**Maximum gap near the Fermi level and change in volume per atom across point defects in crystals that contain silver**

For 10 point defects in crystals that contain silver, the maximum gap near the Fermi level and change in volume per atom were calculated with r2SCAN, using the unnamed plane-wave code. The results are collected in the table that follows.

| crystal | crystal structure | defect | max. gap near the Fermi level (eV) | change in volume (%) |
|---|---|---|---|---|
| ZnAg2I4 | Pmn2_1 | Fe-doped, cell of 28 atoms | 0.9 | 0.2 |
| AgGaS2 | I-42d | Pb-doped, cell of 64 atoms | 0.7 | 1.6 |
| In3AgP2Te2 | P-4m2 | 25% Ge | 0.4 | 1.1 |
| ZnCuAgSnSe4 | I-4 | Ge-doped, cell of 32 atoms | 0.4 | -1.4 |
| InAg2BiS4 | Pmn2_1 | Si-doped, cell of 32 atoms | 1.1 | -1.8 |
| In4CuAg3Te8 | P-4 | Cd-doped, cell of 32 atoms | 0.5 | -0.5 |
| AgCSN | C2/c | Bi-doped, cell of 32 atoms | 1.5 | 3.8 |
| Cu2AgPS4 | Pmn2_1 | Pb-doped, cell of 32 atoms | 0.4 | 5.3 |
| BeAg2SiS4 | I-4 | Ga-doped, cell of 40 atoms | 2.7 | 0.7 |
| Cs3K2AgSb2 | R-3m | Au-doped, cell of 32 atoms | 1.5 | -0.3 |

Within this set, maximum gap near the Fermi level and change in volume per atom vary without an evident link. A mean change in volume per atom of 1.9 % is found for the 5 entries that contain sulfur, compared with -0.2 % for the rest.